Here are 9 crystals that contain lanthanum with their Debye temperature, elastic constant C13 and elastic constant C11. These values come from MACE-MPA-0 calculations run in MACE 0.3.16.

```
crystal             elastic Debye temperature (K)  C13 (GPa)  C11 (GPa)
La2LuInO6 (R3)                              332.4       83.0     197.61
La4ZrHf2O12 (R-3)                           424.2       90.1     287.49
LaAsO4 (I4_1/amd)                           359.5       82.8     176.36
LaIn2BO6 (R32)                              247.1       57.2     144.40
La2CoO4 (I4/mmm)                            395.0      106.5     201.19
NaLaTi2O6 (P4/mmm)                          640.1      130.3     330.73
La2Se2S (P-6m2)                             177.3        9.5      80.81
La2InBiO6 (P-6m2)                           315.6       79.6     170.47
LaRu2BiO6 (R3)                              307.0      109.8     243.57
```

On the whole, Debye temperature and elastic constant C11 rise together here. Where the Debye temperature is higher, the elastic constant C11 is usually higher as well. Compare LaAsO4 with LaRu2BiO6. Although LaAsO4 has the higher Debye temperature, 359.5 K against 307.0 K, its elastic constant C11 of 176.36 GPa is lower than that of LaRu2BiO6, 243.57 GPa. If you sort by Debye temperature, NaLaTi2O6 comes out on top with 640.1 K and La2Se2S at the bottom with 177.3 K.